This entry collects 8 crystals of space group P4/mmm. For each one, the density and volume per atom were calculated with PBE+D3, and the runs were done in CP2K 2026.2.

| crystal | density (g/cm³) | volume per atom (Å³) |
|---|---|---|
| Rb3HI2 | 2.86 | 49.473 |
| NaInO | 4.99 | 17.062 |
| MgCdO2 | 5.85 | 11.975 |
| CsPbIBr2 | 4.61 | 45.167 |
| BaGeSO2 | 5.51 | 16.515 |
| Zn4P2S | 4.76 | 17.731 |
| Cs2GeSnBr6 | 4.17 | 37.269 |
| LiInO | 5.66 | 13.465 |

The density spans a range from 2.86 g/cm³ for Rb3HI2 up to 5.85 g/cm³ for MgCdO2, which mark the lowest and highest values in the set. By and large, the density and the volume per atom move in opposite directions here: where the density is higher, the volume per atom is usually smaller.

CsPbIBr2 runs against this trend. Its density is higher than that of Cs2GeSnBr6 (4.61 g/cm³ against 4.17 g/cm³), yet its volume per atom is larger (45.167 Å³ against 37.269 Å³). The mean atomic mass of CsPbIBr2 is 125.36 u, that of Cs2GeSnBr6 only 93.66 u. This is why CsPbIBr2 ends up denser although it has the larger volume per atom, since density is mass per atom over volume per atom.